Calculated values of formation energy and density of states near the Fermi level for crystals that contain tantalum

The following table reports calculated formation energy and density of states near the Fermi level for 17 crystals that contain tantalum, obtained with PBEsol in VASP 6.6.1. The mean atomic mass listed in the table is not a calculated quantity but follows directly from the chemical formula.

```
crystal                    mean atomic mass (u)  formation energy (eV/atom)  DOS within 0.2 eV of the Fermi level (states/eV per atom)
SrTaO3 (cubic perovskite)                 63.31                       -2.98                                                       0.22
Ba2TaSbO6 (P4/mmm)                        67.34                       -2.55                                                       0.12
Hf2TaNb2C5 (R3m)                          78.38                       -0.83                                                       0.29
TaWN2 (Pmm2)                              98.20                       -0.83                                                       0.39
TaNb3CN3 (P3m1)                           64.21                       -0.67                                                       0.35
TaNbSe8 (P422)                            90.56                       -0.57                                                       0.26
Ta2NbV2C5 (Immm)                          61.67                       -0.56                                                       0.44
Ti2Ta2NiIr5 (P4mm)                       147.74                       -0.53                                                       0.91
Zr2TaMoSi4 (Pmm2)                         71.46                       -0.45                                                       0.52
TaNbV2Si4 (Pmm2)                          61.01                       -0.38                                                       0.42
ZrTa2Ge3 (P-3m1)                         111.84                       -0.24                                                       0.53
TaGa3 (I4/mmm)                            97.53                       -0.23                                                       0.19
TaNbMo4 (Cmmm)                           109.61                       -0.14                                                       0.44
TiTaMo2 (P4/mmm)                         105.18                       -0.11                                                       1.21
TaW7 (P-4m2)                             183.48                        0.06                                                       0.43
Ta3Cu4 (I4/mmm)                          113.86                        0.08                                                       0.72
Ta3Cu (Cu3Au type)                       151.60                        0.16                                                       1.12
```

- With a density of states near the Fermi level of 1.21 states/eV per atom, TiTaMo2 stands at the upper end of the range, while Ba2TaSbO6, at 0.12 states/eV per atom, marks the lower end.
- For the majority of entries, a crystal whose formation energy is higher than that of another also has a higher density of states near the Fermi level.
- Comparing TaW7 and Ti2Ta2NiIr5 shows a deviation from this behaviour, since TaW7 combines a higher formation energy (0.06 eV/atom against -0.53 eV/atom) with a density of states near the Fermi level that is lower (0.43 states/eV per atom against 0.91 states/eV per atom).